**Table of mean nearest-neighbour distance and interlayer binding energy for sheets that contain selenium**

Listed here are 10 sheets that contain selenium with their mean nearest-neighbour distance and interlayer binding energy, calculated at the LDA level using VASP.

<table>
<tr><th>crystal</th><th>form</th><th>mean nearest-neighbour distance (Å)</th><th>binding energy of the two layers (J/m²)</th></tr>
<tr><td>ZrSeS</td><td>turned 180°, Se over S</td><td>2.57</td><td>0.113</td></tr>
<tr><td>WSe2</td><td>turned 180°, Se over a hollow</td><td>2.51</td><td>0.151</td></tr>
<tr><td>NbSe2</td><td>parallel, Se over Se</td><td>2.58</td><td>0.158</td></tr>
<tr><td>WSeS</td><td>parallel, S over W</td><td>2.43</td><td>0.208</td></tr>
<tr><td>MoSe2</td><td>parallel, Se over Mo</td><td>2.51</td><td>0.211</td></tr>
<tr><td>Bi2Te2Se</td><td>parallel, Te over Te</td><td>3.00</td><td>0.304</td></tr>
<tr><td>Sb2TeSe2</td><td>parallel, Se over Te</td><td>2.85</td><td>0.317</td></tr>
<tr><td>PbSe</td><td>turned 180°, Pb over Pb</td><td>2.79</td><td>0.317</td></tr>
<tr><td>PtSe2</td><td>parallel, Se over a deeper Se</td><td>2.49</td><td>0.325</td></tr>
<tr><td>NbSeS</td><td>turned 180°, Se over a hollow</td><td>2.50</td><td>0.340</td></tr>
</table>

The mean nearest-neighbour distance ranges from 2.43 Å for WSeS to 3.00 Å for Bi2Te2Se. In this table, the mean nearest-neighbour distance and the interlayer binding energy show no clear relation to each other. With a mean nearest-neighbour distance of 2.51 Å, WSe2 is close to PtSe2 at 2.49 Å. Their interlayer binding energies, 0.151 J/m² and 0.325 J/m², are clearly different.